This table collects 16 crystals that contain indium together with their densities of states near the Fermi level. The values come from calculations with PBEsol, run in FLEUR. One column is different from the rest: the mean atomic mass follows from the formula and is not a calculated result.

| crystal | mean atomic mass (u) | DOS within 0.2 eV of the Fermi level (states/eV per atom) |
|---|---|---|
| InAu4Sn (C2) | 170.2 | 0.312 |
| InAu4Sn (R3) | 170.2 | 0.296 |
| InAg (R-3m) | 111.3 | 0.335 |
| InSbTe2S (R3m) | 104.8 | 0.541 |
| La6ZnInC2 (P4/mmm) | 103.8 | 1.025 |
| GaIn2 (fluorite) | 99.8 | 0.518 |
| In4S (P-42_1c) | 98.3 | 0.406 |
| In4As3N (P-43m) | 87.3 | 0.093 |
| GaInSe2 (P4/mmm) | 85.6 | 0.394 |
| InCu2 (P6_3/mmc) | 80.6 | 0.200 |
| TiVIn3Cu3 (P4mm) | 79.2 | 0.727 |
| Y3InN (Pm-3m) | 79.1 | 0.385 |
| AlIn (WC type) | 70.9 | 0.449 |
| In2PN (P3m1) | 68.7 | 0.127 |
| Al5In2 (I4/mmm) | 52.1 | 0.393 |
| Li3In2 (R-3m) | 50.1 | 0.207 |

The density of states near the Fermi level runs from 0.093 states/eV per atom for In4As3N up to 1.025 states/eV per atom for La6ZnInC2. For this set of crystals, there is no clear link between the mean atomic mass and the density of states near the Fermi level. We can split the table into two groups: 3 crystals that contain nitrogen, with a mean density of states near the Fermi level of 0.202 states/eV per atom, and the rest, with a mean of 0.446 states/eV per atom.